Calculated quantities: distance to the site's neighbours, change in volume per atom and substitution energy. Set: 11 oxygen-doped crystals that contain nitrogen. Method: PBEsol. Program: GPAW 26.7.0.

```
crystal   crystal structure                     defect  mean distance to neighbours (Å)  change in volume (%)  substitution energy (eV)
Ge3N4                  P31c  O-doped, cell of 28 atoms                            1.926                 2.087                     −0.55
AlN               rock salt  O-doped, cell of 32 atoms                            2.098                 2.018                      1.03
Si2GeN4              P2_1/m  O-doped, cell of 28 atoms                            1.894                 2.018                     −0.04
Si3Ge3N8                 R3  O-doped, cell of 28 atoms                            1.886                 1.613                      0.40
Ge5SnN8                R-3m  O-doped, cell of 28 atoms                            2.110                 1.413                     −1.49
Si3N4                P6_3/m  O-doped, cell of 28 atoms                            1.809                 0.683                      1.06
AlB5N6                   R3  O-doped, cell of 48 atoms                            1.573                 0.549                      1.25
BN              zinc blende  O-doped, cell of 54 atoms                            1.652                 0.349                      2.07
MoN                  P6_3mc  O-doped, cell of 32 atoms                            2.221                 0.203                     −1.06
ZrN               rock salt  O-doped, cell of 32 atoms                            2.354                 0.115                     −1.43
ScInN2               P4/mmm  O-doped, cell of 32 atoms                            2.333                 0.088                     −2.54
```

The largest value of distance to the site's neighbours is found for O-doped ZrN, the smallest for O-doped AlB5N6. The two values are 2.354 Å and 1.573 Å. Crystals with a higher substitution energy mostly have a smaller distance to the site's neighbours. Compare O-doped AlN (substitution energy 1.03 eV, distance to the site's neighbours 2.098 Å) with O-doped Si2GeN4 (substitution energy −0.04 eV, distance to the site's neighbours 1.894 Å). Here the crystal with the higher substitution energy has the larger distance to the site's neighbours.

The energies listed are those of neutral defects, where atoms are exchanged with the pure elements.